### Crystals of space group P4/mmm: minimum direct gap, longitudinal speed of sound and transverse speed of sound

Here we have 18 crystals of space group P4/mmm, and for each one the table lists the minimum direct gap, longitudinal speed of sound and transverse speed of sound, which we calculated with PBE in GPAW.

```
crystal     minimum direct gap (eV)  longitudinal speed of sound (km/s)  transverse speed of sound (km/s)
CsRbSn2Br6                      0.6                                 2.8                              1.48
ZrHfPb2O6                       2.4                                 5.5                              3.04
Sc3InN4                         0.4                                 8.3                              4.96
TiPbSO2                         0.3                                 5.5                              3.09
NaAgCl2                         3.2                                 3.6                              1.73
Li6BiAs                         0.6                                 4.1                              2.55
LiAgCl2                         3.5                                 3.7                              1.69
KHf2BiO6                        2.7                                 5.8                              3.19
SrTi2SnO6                       1.7                                 7.5                              4.23
MgZnO2                          2.6                                 7.4                              4.18
Ag2BrCl                         2.7                                 3.0                              1.18
Na2ClF                          5.1                                 5.0                              2.88
Na2BrF                          4.5                                 4.0                              2.31
SnPb3Te4                        0.4                                 3.1                              1.83
KLaHf2O6                        3.6                                 6.2                              3.53
ScAlN2                          0.8                                10.4                              6.44
Li2BrCl                         5.5                                 4.4                              2.53
K6BiAs                          0.3                                 2.7                              1.50
```

For transverse speed of sound, the two ends are ScAlN2 at 6.44 km/s and Ag2BrCl at 1.18 km/s. So longitudinal speed of sound and transverse speed of sound tend to rise together, and a higher longitudinal speed of sound generally means a higher transverse speed of sound. Against the trend, LiAgCl2 has a higher longitudinal speed of sound than SnPb3Te4, 3.7 km/s against 3.1 km/s, and a transverse speed of sound that is lower, 1.69 km/s against 1.83 km/s. Going by the trend, Ag2BrCl has the higher longitudinal speed of sound, 3.0 km/s against 2.7 km/s for K6BiAs, so one would expect the usual ordering in transverse speed of sound. It does not hold here either, since 1.18 km/s for Ag2BrCl is lower than 1.50 km/s for K6BiAs. Averaged over the 3 crystals that contain silver, the transverse speed of sound is 1.53 km/s, while the others come to 3.18 km/s.